### Table of volume per atom, formation energy and density for crystals that contain silver

The volume per atom, formation energy and density of 11 crystals that contain silver were calculated with PBE in VASP and are tabulated below. The mean atomic mass follows directly from the composition and is not a result of the calculations.

```
crystal           volume per atom (Å³)  formation energy (eV/atom)  mean atomic mass (u)  density (g/cm³)
Hf2Ag (Cmcm)                     20.45                       0.079                   155             12.6
InAg3 (Cmmm)                     19.75                       0.069                   110              9.2
Cu9Ag3Sn4 (Pm)                   15.89                       0.036                    86              9.0
InAg (P4mm)                      21.65                       0.019                   111              8.5
Ag6Si2B (P-62m)                  15.99                       0.390                    79              8.2
MgAg3 (Cmmm)                     18.14                      -0.126                    87              8.0
CuAg3Sn4 (P-3m1)                 22.72                       0.017                   108              7.9
AlCoAg (I4mm)                    14.00                      -0.082                    65              7.7
Li3Ag5 (P3m1)                    17.42                      -0.085                    70              6.7
Al2NiAg (C2/m)                   14.65                      -0.201                    55              6.2
Ag2BrCl (P3m1)                   29.53                      -0.447                    83              4.7
```

Of the crystals listed, Ag2BrCl has the largest volume per atom (29.53 Å³) and AlCoAg the smallest volume per atom (14.00 Å³). A larger volume per atom tends to go with a higher mean atomic mass. Ag2BrCl departs from this: its volume per atom is larger than that of InAg3 (29.53 Å³ against 19.75 Å³), yet its mean atomic mass is lower (83 u against 110 u).